For 11 crystals that contain sulfur, the table gives the effective hole mass and density as calculated with LAK in VASP.

| crystal | structure | hole mass (mₑ) | density (g/cm³) |
|---|---|---|---|
| SrS | rock salt | 0.6 | 3.5 |
| Pb4TeSe2S | I4/mmm | 0.2 | 7.4 |
| ZnS | P6_3mc | 0.5 | 4.0 |
| InAgSeS | I2_12_12_1 | 0.4 | 5.0 |
| ScTlS2 | P6_3/mmc | 0.4 | 5.3 |
| CsLuSeS | P2/m | 0.5 | 5.7 |
| Li3SbS4 | I-43m | 0.9 | 2.7 |
| Li2VCuS4 | P-42m | 1.8 | 2.2 |
| KScTeS | R3m | 0.4 | 3.6 |
| KLaTeS | R3m | 0.7 | 4.1 |
| Li3VS4 | P-43m | 1.9 | 1.6 |

The highest density belongs to Pb4TeSe2S, with 7.4 g/cm³. At the other end, the density of Li3VS4 is lowest, with 1.6 g/cm³. In most cases, the crystal with the larger effective hole mass has the lower density. Compared with KScTeS, CsLuSeS has a larger effective hole mass (0.5 mₑ against 0.4 mₑ) but a higher density (5.7 g/cm³ against 3.6 g/cm³), contrary to the trend. Separating the 3 crystals that contain selenium from the rest gives mean values of density of 6.0 g/cm³ and 3.4 g/cm³, respectively.